### Table of crystals of three elements with their computed minimum direct gaps

For 9 crystals of three elements we calculated the minimum direct gaps with GLLB-SC in GPAW, and the table collects the results. These calculations use structures that were relaxed with a different method, r2SCAN. The column with the mean atomic mass needs no calculation at all. You can read it off the formula.

```
crystal          minimum direct gap (eV)  mean atomic mass (u)
Sc2Ti2O7 (C2/m)                    6.220                  27.1
In2AsP (Pmn2_1)                    0.600                  83.9
Zr3Si3N8 (R3)                      4.543                  33.6
Si3GeO8 (P-4)                      9.024                  23.7
SiGeO4 (Fmmm)                      7.306                  27.5
Zn2SeS (Pmn2_1)                    2.740                  60.4
Al2SbP (R3m)                       1.325                  51.7
RbIO3 (R3m)                        4.453                  52.1
PbZrO3 (Amm2)                      5.033                  69.3
```

The minimum direct gap spans from 0.600 eV for In2AsP up to 9.024 eV for Si3GeO8. Roughly speaking, the crystals with the higher mean atomic mass are the ones with the smaller minimum direct gap, though there are exceptions.

Not every pair fits. For PbZrO3 the mean atomic mass is 69.3 u and for Al2SbP it is 51.7 u, so PbZrO3 is ahead there. Its minimum direct gap, however, is larger: 5.033 eV for PbZrO3, 1.325 eV for Al2SbP. Group the crystals into those that contain oxygen, 5 of them, and the others. The mean minimum direct gap is 6.407 eV for the first group and 2.302 eV for the second.